### Computed band gap and surface energy for films with (001) faces that contain oxygen

The table lists 10 films with (001) faces that contain oxygen with their band gap and surface energy. All values were calculated with PBEsol in Quantum ESPRESSO.

```
crystal	crystal structure	film	band gap (eV)	surface energy (J/m²)
YCrO4(001)	I4_1/a	8.4 Å	0.000	0.7
PbO2(001)	rutile	3.4 Å	1.121	0.8
SrRuO3(001)	Pnma	8.3 Å	0.000	1.3
Mn2CoO3(001)	Immm	13.4 Å	0.000	1.4
AuO2(001)	I4_1/amd	11.8 Å	0.000	1.5
ZnSn2O5(001)	Cmcm	15.4 Å	0.787	1.7
TaNO(001)	P2_1/c	5.1 Å	1.955	1.7
MgTa2O6(001)	P4_2/mnm	9.2 Å	2.644	2.1
Mg2ZnO3(001)	Immm	17.9 Å	1.534	2.2
Mg4ZnO5(001)	Immm	7.5 Å	1.576	2.3
```

The mean band gap is 1.918 eV for the 3 crystals that contain magnesium, and 0.552 eV for the others. Crystals with a higher surface energy mostly have a larger band gap as well. AuO2(001) and PbO2(001) go against this. AuO2(001) has a higher surface energy (1.5 J/m² against 0.8 J/m²), yet its band gap is smaller (0.000 eV against 1.121 eV).